## Comparing band gap and effective electron mass across crystals that contain hafnium

The table lists the band gap and effective electron mass of 6 crystals that contain hafnium. All values were calculated with PBE in CP2K. The structures used here come from an earlier relaxation with r2SCAN.

| crystal | band gap (eV) | electron mass (mₑ) |
|---|---|---|
| Sr2HfPbO6 (Fm-3m) | 2.65 | 0.331 |
| Sr2ZrHfO6 (Fm-3m) | 3.51 | 0.482 |
| Zr3HfO8 (Pmm2) | 4.19 | 0.822 |
| HfO2 (fluorite) | 4.03 | 0.856 |
| ZrHfO4 (I4_1/a) | 4.35 | 0.864 |
| ZrHfO4 (Pmmn) | 4.22 | 0.967 |

The largest band gap belongs to ZrHfO4 (I4_1/a), with 4.35 eV. The smallest band gap belongs to Sr2HfPbO6, with 2.65 eV. The effective electron mass and the band gap tend to rise together. A crystal with a larger effective electron mass usually has a larger band gap too. HfO2 and Zr3HfO8 go against this trend. The effective electron mass of HfO2 is larger (0.856 mₑ against 0.822 mₑ). But its band gap is smaller (4.03 eV against 4.19 eV).